**Maximum atomic spin moment and degree of spin polarisation near the Fermi level for crystals of two elements**

The values in the table are not measured but calculated: maximum atomic spin moment and degree of spin polarisation near the Fermi level for 9 crystals of two elements, obtained with revTPSS in VASP. These calculations start from structures that had already been relaxed with PBEsol.

| crystal | structure | max. spin moment of an atom (μB) | degree of spin polarisation (%) |
|---|---|---|---|
| Fe3Ni | Cu3Au type | 2.1 | 5.67 |
| TiCu | CsCl type | 0.6 | 9.34 |
| VPd3 | I4/mmm | 0.5 | 29.38 |
| LuNi5 | P6/mmm | 0.4 | 31.83 |
| FePt | R-3m | 2.9 | 52.09 |
| CoCu | NiAs type | 1.6 | 55.81 |
| Fe4N | Pm-3m | 2.9 | 60.91 |
| FeCo3 | R-3m | 2.4 | 62.74 |
| HoAs | rock salt | 3.7 | 65.68 |

- The degree of spin polarisation near the Fermi level ranges from 5.67 % for Fe3Ni up to 65.68 % for HoAs.
- On the whole, a higher degree of spin polarisation near the Fermi level goes with a larger maximum atomic spin moment in this table.
- A case that runs against it is LuNi5, whose degree of spin polarisation near the Fermi level of 31.83 % exceeds the 5.67 % of Fe3Ni, while its maximum atomic spin moment of 0.4 μB is smaller than the value for Fe3Ni, 2.1 μB.